**Computed longitudinal speed of sound and formation energy for a set of crystals of space group P-6m2**

The following table lists 13 crystals of space group P-6m2 together with their longitudinal speed of sound and formation energy, values that were obtained from PBEsol calculations carried out in VASP 6.6.1.

| crystal | longitudinal speed of sound (km/s) | formation energy (eV/atom) |
|---|---|---|
| HfTaAlC | 5.55 | -0.6792 |
| NiIrRu2 | 5.99 | 0.0761 |
| BaAlPb | 3.26 | -0.3446 |
| WMo2C3 | 8.15 | -0.2281 |
| CaScSiH | 6.09 | -0.4690 |
| K2ZnCdP2 | 4.49 | -0.3586 |
| TaNb2CN2 | 7.58 | -1.0200 |
| CoAg2Sn2 | 4.33 | -0.0268 |
| KSr2AsBr2 | 3.42 | -1.6166 |
| Al3Ir | 4.75 | -0.2938 |
| Ta2AsP | 5.55 | -0.8059 |
| Sc7Ti | 5.76 | 0.0428 |
| CrMo3N4 | 8.81 | -0.6280 |

The highest formation energy in the table is found for NiIrRu2, namely 0.0761 eV/atom, and the lowest for KSr2AsBr2, namely -1.6166 eV/atom. For the crystals considered here, knowing the longitudinal speed of sound says little about the formation energy, as no consistent relation between them can be seen. The 3 crystals that contain tantalum have a mean formation energy of -0.8350 eV/atom, while the remaining ones have a mean of -0.3847 eV/atom.